Calculated degree of spin polarisation near the Fermi level and maximum atomic spin moment for crystals that contain oxygen

For 12 crystals that contain oxygen we have calculated the degree of spin polarisation near the Fermi level and maximum atomic spin moment with LDA+U, and the runs were done in GPAW. The results are tabulated below. The crystal structures had been relaxed beforehand with PBEsol. The mean atomic mass is not a calculated result. It follows directly from the formula.

| crystal | structure | degree of spin polarisation (%) | max. spin moment of an atom (μB) | mean atomic mass (u) |
|---|---|---|---|---|
| VMnB2O6 | R-3 | 100 | 4.21 | 22.35 |
| MgFeO3 | R-3 | 100 | 3.59 | 25.63 |
| TiVO4 | I-4m2 | 100 | 1.09 | 27.13 |
| FeO | rock salt | 99 | 3.69 | 35.92 |
| SrCaCo2O5 | Pmmm | 43 | 2.67 | 36.17 |
| CoO | rock salt | 99 | 2.66 | 37.47 |
| MnCoCu2O4 | I-4m2 | 36 | 3.96 | 38.12 |
| Sr2MnFeO6 | P4/mmm | 10 | 3.62 | 38.20 |
| SrCoO3 | cubic perovskite | 62 | 2.35 | 38.91 |
| Ba2FeMoO6 | Fm-3m | 99 | 3.96 | 52.24 |
| V2TeO2 | I4_1md | 71 | 1.88 | 52.30 |
| CoHgSeO | P3m1 | 12 | 2.34 | 88.62 |

On the whole, crystals with a higher degree of spin polarisation near the Fermi level have a lower mean atomic mass. The tendency is not without exceptions. Ba2FeMoO6 goes against this: its degree of spin polarisation near the Fermi level is higher than that of SrCaCo2O5 (99 % against 43 %), yet its mean atomic mass is higher (52.24 u against 36.17 u). Averaged over the 3 crystals that contain strontium, the degree of spin polarisation near the Fermi level is 38 %. For the remainder the average is 80 %. Degree of spin polarisation near the Fermi level hardly separates VMnB2O6 from Ba2FeMoO6 (100 % and 99 %), whereas mean atomic mass does so clearly (22.35 u and 52.24 u).